Films that contain silicon and their ionisation energy, electron affinity and minimum direct gap

The table lists 17 films that contain silicon. For each one it gives the ionisation energy, electron affinity and minimum direct gap. All values were calculated with HSEsol in VASP 6.6.1. The crystal structures were relaxed beforehand with another method, PBE.

```
crystal             crystal structure                    film  ionisation energy (eV)  electron affinity (eV)  minimum direct gap (eV)
Si5Ge(11-20)                     P3m1         5.9 Å, H-capped                    5.27                     3.2                    2.100
TiPtSi(110)              half-Heusler                  10.4 Å                    4.52                     4.0                    0.539
Si5S2O8(001)                        –   9 Å, S at the surface                    7.93                     3.9                    4.101
Li4SiGeS6(010)                     Cm                  17.7 Å                    6.73                     3.3                    3.503
SiO2(001)                           –   9 Å, O at the surface                    9.42                     4.2                    5.228
SiC(10-10)                   wurtzite        10.7 Å, H-capped                    5.59                     1.9                    3.961
TiSiO4(010)                    Pmn2_1                   9.0 Å                    8.85                     4.4                    4.757
Si5Se2O8(001)                       –  9 Å, Se at the surface                    7.24                     3.7                    3.543
Si3N4(0001)                    P6_3/m                   7.3 Å                    6.66                     3.5                    3.148
Si5Te2O8(001)                       –  9 Å, Te at the surface                    6.31                     3.9                    2.516
Si2Ge3Sn(100)                   I-4m2         6.1 Å, H-capped                    4.95                     3.3                    1.673
Si2Ge(11-20)                     P3m1         7.9 Å, H-capped                    5.12                     3.3                    1.835
Si3SnC4(11-20)                    R3m                   6.4 Å                    5.78                     4.5                    1.439
SiGeO4(010)                      Cmmm                   6.2 Å                    9.32                     5.4                    3.974
Cd2Si2BiAs3(11-20)                  –  8 Å, Bi at the surface                    4.81                     4.1                    0.912
SiGeSn(010)                        Cm         8.4 Å, H-capped                    5.08                     3.3                    1.869
SiGe(010)                          Cm         6.0 Å, H-capped                    5.22                     3.1                    2.096
```

As a rule, a larger minimum direct gap comes with a higher ionisation energy. There may be exceptions. The trend is not strict. For SiC(10-10) the minimum direct gap is 3.961 eV, for Si3N4(0001) it is 3.148 eV. So SiC(10-10) has the larger minimum direct gap. But the ionisation energy of SiC(10-10) (5.59 eV) is lower than that of Si3N4(0001) (6.66 eV). Take the 6 crystals that contain oxygen. On average, their ionisation energy is 8.18 eV. The other crystals average 5.43 eV. For SiC(10-10) and SiGeO4(010), the minimum direct gap is close: 3.961 eV versus 3.974 eV. The ionisation energy is not close: 5.59 eV versus 9.32 eV.